Crystals of two elements compared by elastic constant C44, formation energy and Debye temperature

We calculated the elastic constant C44, formation energy and Debye temperature for 10 crystals of two elements with r2SCAN+D3(BJ) in GPAW, and the results are listed below. You do not need a calculation for the mean atomic mass: it comes straight from the formula.

| crystal | mean atomic mass (u) | C44 (GPa) | formation energy (eV/atom) | elastic Debye temperature (K) |
|---|---|---|---|---|
| AlAs (wurtzite) | 51.0 | 36 | -0.599 | 400 |
| Mg2Sn (antifluorite) | 55.8 | 40 | -0.267 | 352 |
| ZnSe (wurtzite) | 72.2 | 25 | -0.831 | 280 |
| CdS (zinc blende) | 72.2 | 26 | -0.844 | 215 |
| CdS (wurtzite) | 72.2 | 14 | -0.846 | 212 |
| CsCl (rock salt) | 84.2 | 3 | -2.302 | 132 |
| Mg2Pb (antifluorite) | 85.3 | 37 | -0.189 | 274 |
| CdSe (zinc blende) | 95.7 | 22 | -0.729 | 179 |
| CdSe (NiAs type) | 95.7 | 9 | -0.626 | 179 |
| HgSe (zinc blende) | 139.8 | 20 | -0.267 | 137 |

The Debye temperature runs from 132 K for CsCl up to 400 K for AlAs. Crystals with a higher Debye temperature mostly have a higher elastic constant C44 as well. The trend is not followed by CdS (wurtzite) and CdSe (zinc blende). The Debye temperature of CdS (wurtzite) is higher (212 K, against 179 K for CdSe (zinc blende)), while the elastic constant C44 of CdS (wurtzite), at 14 GPa, is lower than the 22 GPa of CdSe (zinc blende).